Computed formation energy, density, mean nearest-neighbour distance and longitudinal speed of sound of crystals that contain tantalum

UPET was used to compute the formation energy, density, mean nearest-neighbour distance and longitudinal speed of sound of 15 crystals that contain tantalum with PET-MAD-S 1.6. The table collects the results.

| crystal | formation energy (eV/atom) | density (g/cm³) | mean nearest-neighbour distance (Å) | longitudinal speed of sound (km/s) |
|---|---|---|---|---|
| TaAl6W (P4/mmm) | -0.29 | 7.190 | 2.69 | 6.0 |
| LiTa2SbN4 (I-4m2) | -0.50 | 10.406 | 2.20 | 5.7 |
| TaNb3 (Fm-3m) | 0.00 | 10.471 | 2.87 | 3.6 |
| TaNbCN (P4/mmm) | -0.90 | 11.318 | 2.22 | 6.0 |
| TaNbBiAs (Cm) | -0.16 | 11.558 | 2.67 | 4.6 |
| Ta5NbV2C8 (P2/m) | -0.68 | 11.667 | 2.18 | 6.3 |
| Zr2Ta4WC7 (Cm) | -0.72 | 12.122 | 2.23 | 6.1 |
| TaNbN (P4/nmm) | -0.86 | 12.224 | 2.23 | 5.7 |
| Ta3NbC4 (Pm-3m) | -0.72 | 12.741 | 2.23 | 5.8 |
| Ta3WC4 (C2/c) | -0.50 | 14.741 | 2.18 | 5.7 |
| Ta2W2C3N (Fmm2) | -0.53 | 14.924 | 2.21 | 5.9 |
| Ta3Mo (Fm-3m) | -0.07 | 15.240 | 2.83 | 3.9 |
| Ta4Ru3Os (C2) | -0.33 | 15.880 | 2.69 | 4.6 |
| Ta3AgPtW3 (Pmmm) | 0.05 | 17.499 | 2.77 | 4.3 |
| Ta3W5 (Im-3m) | -0.08 | 18.263 | 2.78 | 4.1 |

As a rule, the formation energy goes down as the longitudinal speed of sound goes up. It is a tendency, not a law. Not every crystal fits. TaAl6W has a higher longitudinal speed of sound than TaNbN, 6.0 km/s against 5.7 km/s. Yet its formation energy is higher, -0.29 eV/atom against -0.86 eV/atom.